The table lists bulk modulus, mean nearest-neighbour distance and transverse speed of sound for 20 crystals that contain calcium, calculated with PET-OMat-S in UPET.

```
crystal,structure,bulk modulus (GPa),mean nearest-neighbour distance (Å),transverse speed of sound (km/s)
CaPtB2O6,R-3,120.2,1.551,3.0
Ca2LiMg2B3N6,Fmmm,91.6,1.709,3.4
BaCaMo2O8,I-4,61.1,1.928,2.3
Ca2TiVO6,P4/mmm,174.0,2.088,4.0
Ca2HfPtO6,C2/m,140.1,2.117,3.0
BaCaMn2O6,Fm-3m,116.9,2.119,3.9
Ca2ZrPtO6,C2/m,136.1,2.124,3.2
Ca2Mn2N,P4/mmm,42.9,2.394,2.8
CaSi2,P4_332,66.1,2.615,2.5
Ca2AlPd2,Fdd2,56.0,2.740,2.2
Ca3Ag3BiP2,P-6,54.9,2.849,2.3
CaCuBi,P6_3mc,46.5,2.869,2.0
CaPd2,cubic Laves,90.3,2.894,2.2
CaMgGe,half-Heusler,35.7,2.943,2.9
Ca2GeSn,Amm2,40.3,2.974,2.4
CaY2Te3Se,Pm,34.6,2.999,2.1
BaCaLi2Bi2,P-3m1,28.7,3.091,2.0
CaZnSn2,P4/mmm,43.0,3.258,1.8
CaLaIn2,I4/mmm,40.8,3.285,2.0
Sr7CaIn2Bi2,Fmm2,21.8,3.423,1.5
```

The bulk modulus spans from 21.8 GPa for Sr7CaIn2Bi2 to 174.0 GPa for Ca2TiVO6. Broadly, a crystal with a higher bulk modulus has a smaller mean nearest-neighbour distance. Compared with Ca2Mn2N, CaPd2 has a higher bulk modulus (90.3 GPa, 42.9 GPa) and still a larger mean nearest-neighbour distance (2.894 Å, 2.394 Å). Averaged over the 6 crystals that contain oxygen, the bulk modulus is 124.7 GPa. For the rest it is 49.5 GPa.